The table below gives the density of states near the Fermi level and work function of 7 films that contain vanadium, calculated with PBEsol in GPAW with local orbitals.

```
crystal       crystal structure                    film  DOS within 0.2 eV of the Fermi level (states/eV per atom)  work function (eV)
TiVSiGe(100)                  –   7 Å, V at the surface                                                      0.775                4.47
NbVN2(11-20)              P-6m2                   8.6 Å                                                      0.571                4.02
HfVB4(10-11)                  –  8 Å, Hf at the surface                                                      0.336                3.81
TaVB4(10-11)                  –  8 Å, Ta at the surface                                                      0.296                4.46
TiVB4(10-11)                  –  8 Å, Ti at the surface                                                      0.300                4.46
VB2(10-11)                    –   8 Å, V at the surface                                                      0.365                4.71
TiVSi4(010)                Amm2                   8.6 Å                                                      0.555                4.48
```

The work function ranges from 3.81 eV for HfVB4(10-11) to 4.71 eV for VB2(10-11). The density of states near the Fermi level does not follow the work function in any clear way here. For TiVSiGe(100) and TiVB4(10-11), the work function hardly differs (4.47 eV against 4.46 eV), while the density of states near the Fermi level differs clearly (0.775 states/eV per atom against 0.300 states/eV per atom).